The following table gives calculated substitution energy and maximum gap near the Fermi level for 9 point defects in crystals that contain copper. The calculations used r2SCAN and were carried out in VASP.

```
crystal,crystal structure,defect,substitution energy (eV),max. gap near the Fermi level (eV)
Cu2SiS3,Cc,"Bi-doped, cell of 36 atoms",2.004,1.51
AlCuSe2,I-42d,"Cl-doped, cell of 32 atoms",1.708,1.01
Ga2CuAgSe4,I-4,"Pb-doped, cell of 32 atoms",1.527,0.45
GaCuTe2,I-42d,"Sb-doped, cell of 32 atoms",0.881,0.63
TaCuS3,Pnma,"Nb-doped, cell of 40 atoms",0.076,0.57
CdCu2SnTe4,I-42m,"Ag-doped, cell of 32 atoms",0.072,0.47
Cu3PSe4,Pmn2_1,"Si-doped, cell of 32 atoms",-1.273,0.46
Cu2HgSnS4,I-42m,"Al-doped, cell of 32 atoms",-1.806,0.25
AlCuO2,R-3m,"Li-doped, cell of 28 atoms",-1.927,2.42
```

The substitution energy spans a range from -1.927 eV for Li-doped AlCuO2 up to 2.004 eV for Bi-doped Cu2SiS3. The substitution energy and the maximum gap near the Fermi level of these crystals do not follow each other in any clear way.

The pure elements serve as the source and sink for exchanged atoms, and all defects are neutral.